Overview of work function and density of states near the Fermi level in films with (010) faces

This page collects the work function and density of states near the Fermi level of 7 films with (010) faces, as calculated with r2SCAN in VASP. The crystal structures were relaxed beforehand with PBEsol.

```
crystal        crystal structure    film  work function (eV)  DOS within 0.2 eV of the Fermi level (states/eV per atom)
RuGeO4(010)                 Cmmm   6.3 Å               6.338                                                      0.541
WP2(010)                  Cmc2_1  22.3 Å               4.979                                                      0.249
AlMo3(010)                  Immm   6.6 Å               4.852                                                      0.791
Ni3Te2(010)               P2_1/m   3.7 Å               4.756                                                      0.700
GeSn2Pb3(010)               Imm2  20.9 Å               4.370                                                      0.205
CoNiSiGe(010)             Pmc2_1  11.6 Å               4.349                                                      0.335
ZrTiSi2(010)              Pmc2_1  10.3 Å               3.770                                                      0.648
```

Set against each other, the density of states near the Fermi level and the work function of these crystals show no clear connection. In this set, ZrTiSi2(010) has the smallest work function, at 3.770 eV, and RuGeO4(010) the largest work function, at 6.338 eV.